### Crystals that contain manganese and their net spin moment per atom, Poisson's ratio, shear modulus and bulk modulus

What we had here were 18 crystals that contain manganese, and for each of them we calculated the net spin moment per atom, Poisson's ratio, shear modulus and bulk modulus with LDA, using the unnamed plane-wave code.

```
crystal   structure  net moment per atom (μB)  Poisson's ratio  shear modulus (GPa)  bulk modulus (GPa)
MnZnS2       P4/mmm                      1.00             0.26                 52.3                  89
MnZn3S4       Pm-3m                      0.54             0.28                 52.4                 100
V2Mn2O7        C2/m                      0.91             0.35                 47.5                 142
Mn3Ge2Pb     P6/mmm                      0.90             0.25                 89.0                 150
Mn3Ge2Sn     P6/mmm                      0.86             0.25                 93.0                 153
MnInNiRh       Pmmm                      1.12             0.33                 73.3                 186
MnAlNiAu       Pmmm                      0.80             0.32                 73.8                 186
MnCo2Sb     Heusler                      1.36             0.40                 42.7                 199
MnAlNiRh       Pmmm                      1.08             0.34                 74.6                 208
Mn4Co3Pt     P4/mmm                      2.04             0.32                 85.2                 212
MnGaNiRh       Pmmm                      1.08             0.33                 81.5                 213
Mn4Co3Ni     P4/mmm                      2.00             0.30                104.4                 223
MnAlNiIr       Pmmm                      1.04             0.33                 84.4                 225
MnCoRhGe      F-43m                      1.24             0.35                 79.0                 237
MnGaCo2     Heusler                      1.01             0.32                 98.8                 243
Mn4FeCo3     P4/mmm                      1.82             0.32                105.5                 253
MnCo2Si     Heusler                      1.25             0.30                121.5                 263
MnFe      CsCl type                      1.44             0.32                115.6                 289
```

Crystals whose bulk modulus was higher usually had a net spin moment per atom that was larger as well, with some exceptions. An exception we marked was MnGaCo2. Its bulk modulus of 243 GPa was higher than the 199 GPa of MnCo2Sb, but its net spin moment per atom of 1.01 μB came out smaller than the 1.36 μB of MnCo2Sb.